### Exercise: density of states near the Fermi level and net spin moment per atom of crystals of three elements

Below are 8 crystals of three elements. Their density of states near the Fermi level and net spin moment per atom were computed at the revPBE level with PySCF. The geometries used here come from an earlier relaxation with PBE.

| crystal | structure | DOS within 0.2 eV of the Fermi level (states/eV per atom) | net moment per atom (μB) |
|---|---|---|---|
| Ti2MnOs | Heusler | 0.82 | 0.000 |
| Al2CoCu | P4/mmm | 0.31 | 0.131 |
| FeCoB2 | Amm2 | 0.61 | 0.231 |
| NdGaO3 | cubic perovskite | 1.46 | 0.610 |
| Mn3GaN | Pm-3m | 0.78 | 0.667 |
| CaMnSi | P4/nmm | 0.68 | 0.719 |
| Gd3AlC | Pm-3m | 0.52 | 4.275 |
| Gd3AlB | Pm-3m | 0.99 | 4.408 |

Plotting the net spin moment per atom against the density of states near the Fermi level would give a scattered picture. In this table the two show no clear connection. For Gd3AlB the net spin moment per atom is 4.408 μB, the largest value in the table. For Ti2MnOs it is 0.000 μB, the smallest value.